For each of 10 crystals of space group P3m1 that contain phosphorus, the lattice parameter a, effective hole mass, density and effective electron mass were calculated with PBEsol in SIESTA and entered in the table below.

| crystal | a (Å) | hole mass (mₑ) | density (g/cm³) | electron mass (mₑ) |
|---|---|---|---|---|
| GaB2PN2 | 3.015 | 0.4 | 4.25 | 0.399 |
| GaB2As2P | 3.542 | 0.2 | 4.73 | 0.327 |
| GaAlP2 | 3.867 | 0.3 | 3.20 | 0.276 |
| Al2GaP3 | 3.880 | 0.3 | 2.90 | 0.326 |
| Ga3InP4 | 3.925 | 0.3 | 4.29 | 0.160 |
| Al2GaAsP2 | 3.935 | 0.2 | 3.35 | 0.329 |
| Ga2InP3 | 3.971 | 0.2 | 4.32 | 0.086 |
| Zn2PI | 4.048 | 0.2 | 4.74 | 0.180 |
| GaIn2P3 | 4.078 | 0.2 | 4.51 | 0.080 |
| GaIn5P6 | 4.121 | 0.1 | 4.60 | 0.070 |

No crystal in the table exceeds GaIn5P6 in lattice parameter a (4.121 Å), and none falls below GaB2PN2 (3.015 Å). On the whole, the lattice parameter a is smaller where the effective electron mass is larger. A departure from this is found for Al2GaAsP2 and GaAlP2. Although the effective electron mass of Al2GaAsP2 is larger (0.329 mₑ versus 0.276 mₑ), its lattice parameter a is larger (3.935 Å versus 3.867 Å). Averaged over the 4 crystals that contain indium, the lattice parameter a is 4.024 Å, against 3.715 Å for the others.